## Computed band gap and Poisson's ratio of crystals of space group P6_3/mmc

Using SIESTA 5.4.2 with PBE, the band gap and Poisson's ratio were calculated for 12 crystals of space group P6_3/mmc, and the table below presents them side by side.

| crystal | band gap (eV) | Poisson's ratio |
|---|---|---|
| Li3As | 0.67 | 0.150 |
| LiH | 2.04 | 0.205 |
| RbLiS | 2.42 | 0.206 |
| KLiS | 2.79 | 0.207 |
| CsLiS | 2.36 | 0.216 |
| NaLiS | 3.03 | 0.227 |
| Mg | 0.00 | 0.265 |
| ScN | 0.42 | 0.310 |
| Al | 0.00 | 0.322 |
| La2Ir2I | 0.00 | 0.332 |
| NbP | 0.00 | 0.368 |
| InCuO2 | 0.16 | 0.374 |

Of all the crystals in the table, InCuO2 has the highest Poisson's ratio, at 0.374, whereas Li3As has the lowest Poisson's ratio, at 0.150. If we order the crystals by Poisson's ratio, we see that those with a higher Poisson's ratio mostly have a smaller band gap, though not in every case. Compare NaLiS with Li3As: NaLiS has the higher Poisson's ratio, 0.227 against 0.150, while its band gap of 3.03 eV is larger than the 0.67 eV of Li3As. The same reversal appears when InCuO2 is compared with Mg. The Poisson's ratio of InCuO2, 0.374, is higher than that of Mg, 0.265, whereas the band gap of InCuO2 is larger, at 0.16 eV against 0.00 eV. Going down a group for one element, as in NaLiS 0.227, KLiS 0.207, RbLiS 0.206, CsLiS 0.216, does not produce a steady trend in the Poisson's ratio.